The table lists the distance to the site's neighbours, density of states near the Fermi level and change in volume per atom of 14 point defects in crystals that contain indium, all calculated with PBEsol in VASP.

| crystal | crystal structure | defect | mean distance to neighbours (Å) | DOS within 0.4 eV of the Fermi level (states/eV per atom) | change in volume (%) |
|---|---|---|---|---|---|
| InB2AsP2 | I-4m2 | C-doped, cell of 30 atoms | 1.64 | 0.130 | -3.47 |
| CaIn2 | P6_3/mmc | 25% Ga, −2.4% biaxial strain in the (0001) plane | 2.95 | 0.180 | -2.49 |
| Ti2InN | P6_3/mmc | Zn-doped, cell of 32 atoms | 2.98 | 0.492 | -1.05 |
| MgZrInC | P-6m2 | O-doped, cell of 32 atoms | 2.32 | 0.297 | -1.02 |
| Ti3InC | Pm-3m | 8.33% Ta | 2.15 | 0.720 | 0.60 |
| InBAsP | P3m1 | Sn-doped, cell of 36 atoms | 2.36 | 0.110 | 0.65 |
| InAu3 | Pmmn | 25% Sn | 2.96 | 0.323 | 0.65 |
| Ga2InSb2As | P3m1 | Se-doped, cell of 24 atoms | 2.70 | 0.143 | 1.49 |
| InN | rock salt | Pb-doped, cell of 32 atoms | 2.40 | 0.067 | 1.80 |
| AlIn2SbP2 | P3m1 | Se-doped, cell of 24 atoms | 2.67 | 0.183 | 1.82 |
| RbIn6Ag4 | P-6m2 | 12.5% Hg | 2.99 | 0.338 | 1.84 |
| GaInSbN | P3m1 | 11.1% Sn | 2.12 | 0.241 | 1.86 |
| AlInSbP | R3m | Se-doped, cell of 28 atoms | 2.71 | 0.161 | 1.87 |
| In2SbP | R3m | 25% Sn | 2.78 | 0.328 | 3.21 |

The change in volume per atom is largest for In2SbP with 25% Sn at 3.21 % and smallest for C-doped InB2AsP2 at -3.47 %. We find no clear link between the change in volume per atom and the distance to the site's neighbours for this set of crystals. Crystals that contain antimony (5 in the table) reach a mean change in volume per atom of 2.05 %, compared with -0.28 % for the rest.